# Point defects in crystals that contain oxygen: defect formation energy and gap between filled and empty levels

In this experiment the defect formation energy and gap between filled and empty levels of 7 point defects in crystals that contain oxygen were computed with PBEsol, and the unnamed code was used for all runs. The table collects the results.

```
crystal,crystal structure,defect,defect formation energy (eV),gap between filled and empty levels (eV)
ZrO2,Pca2_1,"O interstitial, cell of 25 atoms",6.776,3.43
K2O,antifluorite,"Cu interstitial, cell of 49 atoms",2.882,0.74
TiSnPb2O6,P4mm,"Pb-on-Sn antisite, cell of 40 atoms",2.873,1.83
LuGaO3,C2/m,"Ga interstitial, cell of 31 atoms",2.640,0.00
BaSrTi2O6,Cm,"O interstitial, cell of 31 atoms",1.521,2.01
MnNiHO3,Cmc2_1,"Li interstitial, cell of 25 atoms",-0.402,0.00
Li3AsO4,Pmn2_1,"O vacancy (site 3 of 3), cell of 31 atoms",3.235,3.47
```

In the defect formation energy column, the top value is found for the O interstitial in ZrO2 and the bottom value for the Li interstitial in MnNiHO3, 6.776 eV and -0.402 eV respectively. As a rule, where the defect formation energy is higher, the gap between filled and empty levels is larger too. The tendency does not hold for the Cu interstitial in K2O compared with the O interstitial in BaSrTi2O6. With 2.882 eV its defect formation energy is higher than the 1.521 eV of the O interstitial in BaSrTi2O6, while its gap between filled and empty levels of 0.74 eV is smaller than 2.01 eV.